## Table of formation energy and mean nearest-neighbour distance for crystals that contain hafnium

For 17 crystals that contain hafnium, formation energy and mean nearest-neighbour distance were calculated with r2SCAN using VASP. The results are listed below.

```
crystal,formation energy (eV/atom),mean nearest-neighbour distance (Å)
HfAl2PbO6 (I-42m),-2.86,1.9913
HfNb3O8 (Immm),-3.02,2.0221
Hf3SnO8 (P-1),-3.37,2.0436
HfNbO4 (P2_1),-3.31,2.0624
ZrHf3O8 (P1),-3.90,2.0704
ZrHf2V2O10 (R3m),-3.18,2.0867
Hf3Nb5N8 (Amm2),-1.52,2.1823
Hf3TiNb2N6 (P-3m1),-1.73,2.2080
Zr2Hf3N5 (R-3m),-2.00,2.2475
Zr2Hf4C5N (Cm),-1.33,2.2997
Hf2AlC (P6_3/mmc),-0.82,2.4428
ZrHfTiNbSi4 (Pm),-0.81,2.5318
HfSn3Se4S4 (R3m),-0.71,2.6098
Hf3SnSe8 (P2),-1.12,2.6213
Zr7HfS4 (Cm),-1.23,2.6452
Hf3P4 (I-43d),-1.11,2.6571
Hf2Co (I4/mcm),-0.23,2.6696
```

In most pairs of crystals, the one with the higher formation energy also has the larger mean nearest-neighbour distance. An exception: HfAl2PbO6 has a formation energy of -2.86 eV/atom against -3.90 eV/atom for ZrHf3O8, so the higher value, but a mean nearest-neighbour distance of 1.9913 Å against 2.0704 Å, which is smaller.

Another exception: Hf2AlC has a higher formation energy than Zr7HfS4 (-0.82 eV/atom versus -1.23 eV/atom), while its mean nearest-neighbour distance is smaller (2.4428 Å versus 2.6452 Å). At the top of the mean nearest-neighbour distance range is Hf2Co with 2.6696 Å. At the bottom is HfAl2PbO6 with 1.9913 Å.